### Volume per atom and density of crystals of space group R3m

The table below lists the volume per atom and density of 11 crystals of space group R3m, calculated with PBE in VASP. Unlike the other columns, the mean atomic mass followed directly from the formula.

```
crystal	volume per atom (Å³)	density (g/cm³)	mean atomic mass (u)
Bi7Sb	36.3	9.1	198.1
PtGe	16.7	13.3	133.9
RbLaSn3	47.3	4.1	116.1
SnPb3S4	27.0	6.7	108.6
RbBr	59.3	2.3	82.7
PrScO	21.4	5.2	67.3
MgGe3N	20.4	4.2	51.2
SnC3	11.1	5.8	38.7
Si4Cl	20.3	2.4	29.6
AlN	10.2	3.3	20.5
MgZrH4	9.6	3.5	19.9
```

- As a tendency, a higher mean atomic mass went with a larger volume per atom in this table.
- An exception to this was found in PtGe compared with RbBr: 133.9 u against 82.7 u for the mean atomic mass, which is higher for PtGe, but 16.7 Å³ against 59.3 Å³ for the volume per atom, which is smaller for PtGe.
- The largest volume per atom in the table was found for RbBr, at 59.3 Å³. The smallest volume per atom was that of MgZrH4, at 9.6 Å³.

PBE typically overestimates volumes slightly, so its densities are slightly low.